Change in volume per atom, distance to the site's neighbours and substitution energy across lead-doped crystals

The 18 lead-doped crystals in the table below are compared by their change in volume per atom, distance to the site's neighbours and substitution energy. Every entry is a calculated value, obtained with r2SCAN as implemented in VASP.

```
crystal     crystal structure                      defect  change in volume (%)  mean distance to neighbours (Å)  substitution energy (eV)
InN                  wurtzite  Pb-doped, cell of 36 atoms                 1.236                            2.230                      1.97
Zr2Ag                  I4/mmm  Pb-doped, cell of 27 atoms                 1.603                            3.183                     -0.16
NaInSe2                  R-3m  Pb-doped, cell of 28 atoms                 1.668                            2.919                      1.19
Al5B2As5P2                R3m  Pb-doped, cell of 42 atoms                 1.873                            2.695                      2.81
MgPt5P                 P4/mmm  Pb-doped, cell of 28 atoms                 1.932                            2.876                      2.37
MgSc2S4                spinel  Pb-doped, cell of 28 atoms                 2.145                            2.768                      5.24
ZrHfN2                  P-6m2  Pb-doped, cell of 36 atoms                 2.471                            2.501                      6.91
NbN                 NiAs type  Pb-doped, cell of 36 atoms                 2.550                            2.441                      6.60
Zr4Ti4N5                P-4m2  Pb-doped, cell of 26 atoms                 2.641                            2.737                      2.20
AlIn2Sb3                I-4m2  Pb-doped, cell of 30 atoms                 2.642                            2.997                      1.03
Ga4Sb3P                 P-43m  Pb-doped, cell of 32 atoms                 2.669                            2.860                      1.44
Al3BiSbAs                P3m1  Pb-doped, cell of 24 atoms                 3.147                            2.873                      1.55
ScBiO3                    R3c  Pb-doped, cell of 30 atoms                 3.335                            2.337                      7.98
Al2GaInN4               P-42m  Pb-doped, cell of 32 atoms                 3.557                            2.285                      3.91
SrSi2                  P4_132  Pb-doped, cell of 24 atoms                 3.673                            2.698                      0.68
Al3BAs2P2                P3m1  Pb-doped, cell of 32 atoms                 5.229                            2.593                     -0.03
BN                zinc blende  Pb-doped, cell of 54 atoms                 6.740                            1.996                     16.86
TiH2                 fluorite  Pb-doped, cell of 24 atoms                 9.200                            2.454                      4.93
```

Among these crystals, Pb-doped Zr2Ag has the largest distance to the site's neighbours, at 3.183 Å, and Pb-doped BN the smallest, at 1.996 Å. Crystals with a larger distance to the site's neighbours tend, on the whole, to have a lower substitution energy. The tendency does not hold everywhere. For Pb-doped MgPt5P, the distance to the site's neighbours is 2.876 Å, above the 2.593 Å of Pb-doped Al3BAs2P2, but the substitution energy of Pb-doped MgPt5P, 2.37 eV, is higher than that of Pb-doped Al3BAs2P2, -0.03 eV. Only neutral defects are treated, and the energies assume that atoms are exchanged with the pure elements.